**Films with (110) faces: calculated ionisation energy, minimum direct gap and electron affinity**

We compute the ionisation energy, minimum direct gap and electron affinity of 8 films with (110) faces with optB88-vdW, using CP2K 2026.2, and collect the results in the table below. Before computing these values, we optimize the structures with PBE.

```
crystal,crystal structure,film,ionisation energy (eV),minimum direct gap (eV),electron affinity (eV)
SiC(110),zinc blende,"10.9 Å, H-capped",5.339,2.162,3.26
BaSrO2(110),P4/mmm,8.2 Å,3.352,1.789,1.56
In2Ge2O7(110),C2/m,5.3 Å,7.744,1.605,6.25
Li3Sb(110),Fm-3m,13.9 Å,4.071,1.124,2.95
K3GaP2(110),C2/c,14.6 Å,3.554,1.059,2.56
GeSn(110),zinc blende,"6.6 Å, H-capped",4.880,0.990,4.02
ScN(110),rock salt,9.6 Å,3.740,0.843,3.20
GaAs(110),zinc blende,22.4 Å,5.010,0.422,4.59
```

The ionisation energy and the electron affinity follow a common trend: where the ionisation energy is higher, the electron affinity is usually larger too. One exception is SiC(110): its ionisation energy is higher than that of GeSn(110) (5.339 eV against 4.880 eV), yet its electron affinity is smaller (3.26 eV against 4.02 eV).